For this screening we calculated the effective hole mass and minimum direct gap of 6 crystals of three elements using revPBE+D3(BJ) as implemented in CP2K, and the results are collected in the table. We took structures that had already been relaxed with PBE+D3(BJ). The mean atomic mass in the table is not a calculated result but follows directly from each formula.

```
crystal          hole mass (mₑ)  mean atomic mass (u)  minimum direct gap (eV)
GaIn3Se4 (Cm)             0.138                    91                    0.383
GaIn3Se4 (Pm)             0.141                    91                    0.399
Ga4TeSe3 (P3m1)           0.166                    80                    0.498
AlB5N6 (R32)              1.002                    14                    3.763
ZnSnO2 (P4mm)             1.049                    54                    1.861
Mg4H2O5 (P-3m1)           1.108                    16                    4.626
```

The largest effective hole mass belongs to Mg4H2O5 and the smallest effective hole mass to GaIn3Se4 (Cm), with 1.108 mₑ and 0.138 mₑ respectively. As a rule, though not without exceptions, a crystal with a larger effective hole mass in this table also has a larger minimum direct gap. Not every crystal fits, though. ZnSnO2 has an effective hole mass of 1.049 mₑ against 1.002 mₑ for AlB5N6, but its minimum direct gap, at 1.861 eV, is smaller than the 3.763 eV of AlB5N6. Averaged over the 3 crystals that contain selenium, the effective hole mass is 0.148 mₑ. For the others it is 1.053 mₑ.